**Calculated minimum direct gap, lattice parameter a and formation energy of crystals of space group P2_1/c that contain phosphorus**

For each of the 7 crystals of space group P2_1/c that contain phosphorus below, the minimum direct gap, lattice parameter a and formation energy were calculated with r2SCAN, using the unnamed plane-wave code.

| crystal | minimum direct gap (eV) | a (Å) | formation energy (eV/atom) |
|---|---|---|---|
| ZnP4 | 0.5 | 5.0261 | -0.15 |
| CoP2 | 0.6 | 5.5195 | -0.53 |
| CdP4 | 0.8 | 5.2884 | -0.14 |
| RhP2 | 0.8 | 5.7656 | -0.74 |
| HgP4 | 0.9 | 5.5073 | 0.01 |
| RuPSe | 1.0 | 5.9359 | -0.54 |
| MgAlPO5 | 6.0 | 7.1119 | -2.95 |

There is a broad tendency for the formation energy to fall as the lattice parameter a rises, with some exceptions. HgP4 and ZnP4 run against this trend. The lattice parameter a of HgP4 is larger (5.5073 Å versus 5.0261 Å), while its formation energy is higher (0.01 eV/atom versus -0.15 eV/atom).